We calculated the volume per atom, maximum zone-centre phonon frequency without LO shift and elastic constant C13 of 11 crystals of space group P3m1 with PBEsol, running VASP, and the values are set out in the table below.

```
crystal     volume per atom (Å³)  max. phonon at Γ, no LO shift (cm⁻¹)  C13 (GPa)
Zn2HgTe3                  30.079                                184.48       29.9
MgSnPbTe3                 30.220                                195.91       36.5
Zn2CdHgS4                 22.058                                333.33       47.4
Zn3Cd3SeS5                22.470                                335.28       45.8
Zn3HgS4                   20.674                                338.07       47.7
TiAl3Cu                   16.248                                366.92       56.9
Ga3P2N                    17.092                                569.77       53.2
InBP2                     17.707                                699.48       55.0
AlB2SbP2                  16.640                                706.91       48.4
B3PN2                      7.643                               1051.11      146.6
AlB2N3                     7.374                               1158.39       97.8
```

Crystals with a higher elastic constant C13 tended to have a smaller volume per atom. One exception was InBP2: its elastic constant C13 was higher than that of AlB2SbP2 (55.0 GPa against 48.4 GPa), yet its volume per atom, 17.707 Å³, was larger than the 16.640 Å³ of AlB2SbP2. The highest elastic constant C13 in the table was that of B3PN2, 146.6 GPa, and the lowest was that of Zn2HgTe3, 29.9 GPa.